For 7 crystals of two elements, the elastic constant C11 and maximum zone-centre phonon frequency without LO shift were calculated at the TPSS level using VASP 6.6.1. The results are collected in the following table.

| crystal | structure | C11 (GPa) | max. phonon at Γ, no LO shift (cm⁻¹) |
|---|---|---|---|
| HfN | rock salt | 625.2 | 507.9 |
| ZrN | rock salt | 563.2 | 496.4 |
| AlAs | wurtzite | 129.0 | 354.5 |
| AlAs | zinc blende | 107.5 | 348.6 |
| GaAs | zinc blende | 103.4 | 253.6 |
| AlSb | wurtzite | 94.1 | 315.9 |
| InAs | zinc blende | 71.9 | 200.3 |

A higher maximum zone-centre phonon frequency without LO shift mostly goes with a higher elastic constant C11 in this table. Compare AlSb and GaAs: the maximum zone-centre phonon frequency without LO shift is 315.9 cm⁻¹ for AlSb and 253.6 cm⁻¹ for GaAs, so AlSb has the higher maximum zone-centre phonon frequency without LO shift. Its elastic constant C11, however, is lower: 94.1 GPa against 103.4 GPa. The elastic constant C11 is highest for HfN and lowest for InAs, at 625.2 GPa and 71.9 GPa respectively. Consider AlAs (zinc blende) 107.5 GPa, GaAs 103.4 GPa, InAs 71.9 GPa. Only one element is exchanged, each time for the next one down the group, and the elastic constant C11 falls every time.